The table lists the energy above the bulk, layer spacing, band gap and mean nearest-neighbour distance of 13 sheets that contain phosphorus, calculated with PBE+D3(BJ) in GPAW.

```
crystal         form  energy above the bulk (J/m²)  layer spacing (Å)  band gap (eV)  mean nearest-neighbour distance (Å)
Ge2P2Te     2 layers                          0.66             10.102           0.00                                 2.43
TaPbPCl     3 layers                          0.38              9.514           0.00                                 2.54
Pd3P2S8     2 layers                          0.45              7.326           1.57                                 2.12
ZrTiP2Cl2   2 layers                          0.33              7.285           0.00                                 2.50
CdHgPCl     2 layers                          0.26              7.034           0.00                                 2.55
Pt2PBr      2 layers                          0.55              6.449           0.18                                 2.46
SiGeP2      2 layers                          0.45              6.322           0.97                                 2.31
MoPBr       3 layers                          1.11              6.192           0.00                                 2.50
PtPBr       3 layers                          0.41              6.016           0.55                                 2.48
Ti2AsPCl2   2 layers                          0.44              5.904           0.54                                 2.45
Fe2PBr      2 layers                          0.56              5.766           0.00                                 2.35
Ta2BiPS4O4  2 layers                          0.38              5.237           1.88                                 2.07
B4PN3       3 layers                          0.31              3.908           2.61                                 1.51
```

The calculations placed CdHgPCl at the top of the range in mean nearest-neighbour distance, with 2.55 Å, and B4PN3 at the bottom, with 1.51 Å. In general, a larger band gap went together with a smaller mean nearest-neighbour distance, although not in every case. The tendency did not hold for PtPBr compared with Fe2PBr: with a larger band gap (0.55 eV against 0.00 eV), PtPBr had a larger mean nearest-neighbour distance, 2.48 Å against 2.35 Å.